Crystals that contain barium: formation energy and net spin moment per atom

The table holds 18 crystals that contain barium with their formation energy and net spin moment per atom, all calculated with PBE using VASP 6.6.1.

```
crystal      structure  formation energy (eV/atom)  net moment per atom (μB)
BaFe9Ge2      I4_1/amd                        0.10                     1.642
Ba3Mn4InHg6       Immm                       −0.01                     1.105
Ba5Ni5Sb         P-6m2                       −0.16                     0.000
BaNi4Cu5Ge4     I4/mcm                       −0.20                     0.000
BaNiCu9P4         C2/m                       −0.27                     0.000
BaMn2As4          Fddd                       −0.36                     0.424
KBa2Fe6As6        C2/m                       −0.48                     0.000
BaMnBiAs        I4/mmm                       −0.61                     0.000
BaCoSnSe4          I-4                       −0.69                     0.429
BaSrFeBiSe6      F-43m                       −0.70                     0.337
Ba2CoP3         P2_1/c                       −0.81                     0.000
BaSr2Ru3O9      P4/mmm                       −1.77                     0.383
Ba3Ru2O7        I4/mmm                       −1.92                     0.348
BaSrReSnO6        P3m1                       −1.93                     0.100
Ba2MnCoO5       P4/mmm                       −1.96                     0.705
Ba2NbFeO6         Amm2                       −2.50                     0.428
Ba3VO5          I4/mcm                       −2.65                     0.111
Ba2HfCrO6       P4/mmm                       −2.81                     0.200
```

In these crystals the net spin moment per atom and the formation energy look unrelated. Taking only the 3 crystals that contain nickel, I get a mean net spin moment per atom of 0.000 μB. The others give 0.414 μB. BaMn2As4 and Ba2NbFeO6 have nearly the same net spin moment per atom (0.424 μB and 0.428 μB), but clearly different formation energies (−0.36 eV/atom and −2.50 eV/atom).

Not all of these crystals are known to be makeable. Calculations like these cannot settle that, and some exist only on paper.